### Calculated band gap and effective electron mass for crystals of space group Imm2

For 13 crystals of space group Imm2, the band gap and effective electron mass were calculated with PBE, using VASP, and the results are collected in the following table.

```json
[
  {"crystal": "Ga2InN3", "band gap (eV)": 0.6, "electron mass (mₑ)": 0.07},
  {"crystal": "AlGaInP3", "band gap (eV)": 1.4, "electron mass (mₑ)": 0.13},
  {"crystal": "Zn2CdHg2S5", "band gap (eV)": 0.6, "electron mass (mₑ)": 0.08},
  {"crystal": "Zr3Ge3N8", "band gap (eV)": 0.7, "electron mass (mₑ)": 0.26},
  {"crystal": "KLaZr2O6", "band gap (eV)": 3.7, "electron mass (mₑ)": 1.07},
  {"crystal": "InBiTeS2", "band gap (eV)": 1.2, "electron mass (mₑ)": 0.90},
  {"crystal": "BaMgMnO3", "band gap (eV)": 1.0, "electron mass (mₑ)": 0.43},
  {"crystal": "Zr2SiGeO8", "band gap (eV)": 2.2, "electron mass (mₑ)": 0.46},
  {"crystal": "Y2AlIn2N5", "band gap (eV)": 1.3, "electron mass (mₑ)": 0.19},
  {"crystal": "SnPb4Te3SeS", "band gap (eV)": 0.4, "electron mass (mₑ)": 0.14},
  {"crystal": "ZnSiO3", "band gap (eV)": 2.3, "electron mass (mₑ)": 0.31},
  {"crystal": "Al2Ga3SbAs4", "band gap (eV)": 0.4, "electron mass (mₑ)": 0.04},
  {"crystal": "HfTi2GeO8", "band gap (eV)": 1.5, "electron mass (mₑ)": 0.90}
]
```

The effective electron mass is largest for KLaZr2O6, at 1.07 mₑ, and smallest for Al2Ga3SbAs4, at 0.04 mₑ. A tendency can be seen in the table: a larger effective electron mass mostly comes with a larger band gap. InBiTeS2 and ZnSiO3 form an exception: with effective electron mass values of 0.90 mₑ and 0.31 mₑ, the band gap of InBiTeS2 (1.2 eV) is smaller than that of ZnSiO3 (2.3 eV).